**Computed Debye temperature, shear modulus and bulk modulus for a set of crystals that contain sulfur**

The table below lists the Debye temperature, shear modulus and bulk modulus of 15 crystals that contain sulfur, calculated with PBE+D3 in CP2K 2026.2.

| crystal | structure | elastic Debye temperature (K) | shear modulus (GPa) | bulk modulus (GPa) |
|---|---|---|---|---|
| Ag2S | Pn-3m | 44.53 | 0.8 | 52 |
| BaSeS | Cc | 179.63 | 12.6 | 34 |
| LiSbS2 | R-3m | 338.74 | 30.9 | 48 |
| AlGaIn2S6 | R3 | 303.54 | 26.1 | 80 |
| LiGaSeS | Cm | 264.91 | 17.8 | 42 |
| Cd2Hg2SeS3 | P3m1 | 166.74 | 13.7 | 54 |
| TeSO6 | R-3 | 718.74 | 119.3 | 115 |
| Cd2SeS | P-4m2 | 191.58 | 15.1 | 55 |
| Ba2S3 | I4_1md | 199.59 | 14.3 | 35 |
| ZnIn2S4 | I-4 | 258.44 | 21.2 | 41 |
| Hg3SeS2 | C2 | 142.96 | 13.2 | 22 |
| NaLiS | half-Heusler | 380.72 | 16.8 | 35 |
| CdS | zinc blende | 214.43 | 16.6 | 60 |
| LiAgS | half-Heusler | 246.81 | 17.1 | 58 |
| Cd4Se3S | P-43m | 179.79 | 14.1 | 53 |

In general, a higher shear modulus is accompanied by a higher Debye temperature. One departure from the trend involves ZnIn2S4 and NaLiS: ZnIn2S4 has the higher shear modulus of the two (21.2 GPa versus 16.8 GPa) but the lower Debye temperature (258.44 K versus 380.72 K).